Using PySCF with LDA, we calculated the minimum direct gaps of 8 crystals of three elements, and the results are collected in the table. Geometries come from an earlier relaxation with r2SCAN+D3(BJ). Unlike the other columns, the mean atomic mass comes directly from the formula, not from calculation.

```
crystal            mean atomic mass (u)  minimum direct gap (eV)
AlH2N (P3m1)                       10.8                    4.873
Ag2IBr (P6_3mc)                   105.6                    0.886
W2MoS6 (Cm)                        72.9                    1.085
PtSnSe4 (P2/m)                    104.9                    0.539
Sn3Se4S2 (R3)                      81.8                    0.871
HfSn4Se10 (P-3m1)                  96.2                    0.857
CdSnO2 (P4mm)                      65.8                    0.988
CaH2O2 (P-3m1)                     14.8                    4.066
```

Among all entries, AlH2N shows the largest minimum direct gap (4.873 eV) and PtSnSe4 the smallest (0.539 eV). In general, a higher mean atomic mass goes with a smaller minimum direct gap in this table.

For Ag2IBr (mean atomic mass 105.6 u, minimum direct gap 0.886 eV) and HfSn4Se10 (mean atomic mass 96.2 u, minimum direct gap 0.857 eV), the tendency fails: the higher mean atomic mass belongs to Ag2IBr, yet its minimum direct gap is larger. Splitting the table, the 4 crystals that contain tin average 0.814 eV in minimum direct gap, while the others average 2.728 eV.